## Sheets that contain sulfur: calculated ionisation energy and electron affinity

The table below lists the ionisation energy and electron affinity of 11 sheets that contain sulfur. All values were calculated with PBEsol in Quantum ESPRESSO 7.5. All structures had been relaxed beforehand, using PBE.

```
crystal	ionisation energy (eV)	electron affinity (eV)
WS2	5.8	3.95
InS	6.4	4.76
Hf6TeSe10S	5.5	5.02
S3Br	5.3	5.08
WMoTe2S2	5.0	3.73
TiSnTeSe2S	5.6	5.58
NbReS4	5.8	4.55
ReMoS4	4.7	4.41
NbReWS6	5.8	4.48
MoS2	6.0	4.31
HfSeS	5.9	5.06
```

The ionisation energy ranges from 4.7 eV for ReMoS4 to 6.4 eV for InS. We find no clear connection between ionisation energy and electron affinity among these crystals. If we separate the 3 crystals that contain molybdenum from the rest, we find an average ionisation energy of 5.2 eV for this group and 5.8 eV for the remaining crystals.